Calculated transverse speed of sound, elastic constant C12 and longitudinal speed of sound of crystals that contain niobium

The values in this table are calculated transverse speed of sound, elastic constant C12 and longitudinal speed of sound for 15 crystals that contain niobium, obtained with PET-OMat-S as implemented in UPET.

<table>
<tr><th>crystal</th><th>transverse speed of sound (km/s)</th><th>C12 (GPa)</th><th>longitudinal speed of sound (km/s)</th></tr>
<tr><td>NbSi2 (P6_422)</td><td>4.69</td><td>72.8</td><td>7.8</td></tr>
<tr><td>Zr2NbCN2 (I4mm)</td><td>4.47</td><td>192.4</td><td>7.8</td></tr>
<tr><td>NbMoSi2 (R-3m)</td><td>2.53</td><td>102.9</td><td>5.6</td></tr>
<tr><td>NbMoCN (P3m1)</td><td>4.53</td><td>181.2</td><td>8.0</td></tr>
<tr><td>NbSiAs (P4/nmm)</td><td>3.79</td><td>103.5</td><td>6.5</td></tr>
<tr><td>NbCo3 (Cu3Au type)</td><td>3.43</td><td>153.8</td><td>6.1</td></tr>
<tr><td>ZrNbSiGe (R3m)</td><td>2.71</td><td>78.2</td><td>5.5</td></tr>
<tr><td>NbAlNiCu (P4mm)</td><td>3.02</td><td>125.4</td><td>5.8</td></tr>
<tr><td>NbSiC2 (R3m)</td><td>4.04</td><td>107.3</td><td>7.7</td></tr>
<tr><td>NbNiRuSi2 (I-4m2)</td><td>2.97</td><td>161.5</td><td>6.1</td></tr>
<tr><td>Ta3Nb5N8 (P3m1)</td><td>4.52</td><td>188.1</td><td>7.6</td></tr>
<tr><td>Nb3Co (Pm-3n)</td><td>3.12</td><td>87.0</td><td>5.9</td></tr>
<tr><td>HfNbCN (I4_1md)</td><td>3.82</td><td>122.6</td><td>6.6</td></tr>
<tr><td>NbMo2CN2 (P3m1)</td><td>4.73</td><td>193.9</td><td>8.3</td></tr>
<tr><td>NbNiGe (P6_3mc)</td><td>3.04</td><td>125.9</td><td>5.7</td></tr>
</table>

NbMo2CN2 has the highest longitudinal speed of sound, 8.3 km/s, while ZrNbSiGe has the lowest, 5.5 km/s. Crystals with a higher longitudinal speed of sound mostly have a higher transverse speed of sound as well. NbNiRuSi2 and NbNiGe go against this tendency. The longitudinal speed of sound of NbNiRuSi2 is higher (6.1 km/s against 5.7 km/s), yet its transverse speed of sound is lower: 2.97 km/s against 3.04 km/s. Of the crystals, 5 contain carbon. Their mean longitudinal speed of sound is 7.7 km/s, compared with 6.3 km/s for the remainder.